Screening of crystals that contain nitrogen by volume per atom, density and density of states near the Fermi level

Using the unnamed code with r2SCAN+SOC, we computed the volume per atom, density and density of states near the Fermi level for a set of 12 crystals that contain nitrogen, listed in the table that follows. One column, the mean atomic mass, is simply worked out from the formula rather than calculated.

| crystal | structure | volume per atom (Å³) | density (g/cm³) | DOS within 0.2 eV of the Fermi level (states/eV per atom) | mean atomic mass (u) |
|---|---|---|---|---|---|
| Ti2AlN | P6_3/mmc | 13.064 | 4.3 | 0.45 | 34.2 |
| Ti3NbN4 | Pmmm | 9.817 | 6.2 | 0.40 | 36.6 |
| ZrTiN2 | P-6m2 | 10.785 | 6.4 | 0.28 | 41.8 |
| NbVN2 | Pmm2 | 9.727 | 7.3 | 0.11 | 43.0 |
| Nb2CN | Pmmn | 11.048 | 8.0 | 0.39 | 53.0 |
| ZrNbN2 | P-6m2 | 11.294 | 7.8 | 0.37 | 53.0 |
| TiTaVN3 | P-6 | 10.383 | 8.6 | 0.24 | 53.6 |
| Mo2N | rutile | 12.361 | 9.2 | 0.66 | 68.6 |
| Zr3N | P6_322 | 18.309 | 6.5 | 0.53 | 71.9 |
| TaMoN2 | P6_3/mmc | 10.393 | 12.2 | 0.25 | 76.2 |
| Zr2TaWN2 | P4mm | 14.773 | 10.8 | 0.79 | 95.9 |
| Ta2WCN2 | Pm | 11.289 | 14.4 | 0.13 | 97.6 |

The highest density belongs to Ta2WCN2 and the lowest density to Ti2AlN, with 14.4 g/cm³ and 4.3 g/cm³ respectively. The density and the mean atomic mass follow each other fairly well. A higher density usually means a higher mean atomic mass. Compare Nb2CN with Zr3N: the density is higher for Nb2CN (8.0 g/cm³ against 6.5 g/cm³), while the mean atomic mass is lower (53.0 u against 71.9 u). Although the atoms of Zr3N are heavier than those of Nb2CN, Zr3N is less dense. This comes down to space: the volume per atom is 18.309 Å³ for Zr3N and 11.048 Å³ for Nb2CN. Splitting the table helps here: crystals that contain tantalum (4 of them) average 11.5 g/cm³ in density, the remaining ones 7.0 g/cm³. Take ZrTiN2 and Zr3N. Their density is almost the same, 6.4 g/cm³ and 6.5 g/cm³, but the mean atomic mass comes out clearly different, 41.8 u and 71.9 u.